Here we look at 15 crystals of space group Cmc2_1. Their density and volume per atom, as listed below, are results of calculations with SevenNet-l3i5+D3(BJ), performed in SevenNet 0.13.0. The mean atomic mass given in the table is not a result of the calculations. It follows directly from the chemical formula.

| crystal | mean atomic mass (u) | density (g/cm³) | volume per atom (Å³) |
|---|---|---|---|
| Cs2S3 | 72 | 3.5 | 34.01 |
| H2O | 6 | 1.0 | 9.64 |
| BrF3 | 34 | 3.6 | 15.57 |
| K2S3 | 35 | 2.2 | 26.24 |
| Ti2N2O | 28 | 2.9 | 16.28 |
| LaTaO4 | 64 | 7.7 | 13.71 |
| Cd3TeSe2 | 104 | 5.6 | 30.64 |
| MgZn2O3 | 34 | 4.7 | 12.07 |
| AlGaO3 | 29 | 4.8 | 10.06 |
| La2Ti2O7 | 44 | 5.8 | 12.65 |
| Si2N2O | 20 | 2.8 | 11.90 |
| TaBiO4 | 76 | 9.0 | 13.89 |
| GaInO3 | 47 | 6.0 | 12.80 |
| Rb2S3 | 53 | 3.0 | 29.40 |
| Ga2InN3 | 49 | 6.4 | 12.77 |

Broadly speaking, the mean atomic mass increases with the volume per atom in this set, so that a larger volume per atom generally means a higher mean atomic mass. The tendency does not hold for every pair. Compare Ti2N2O and La2Ti2O7: Ti2N2O has the larger volume per atom (16.28 Å³ against 12.65 Å³), while its mean atomic mass is lower (28 u against 44 u).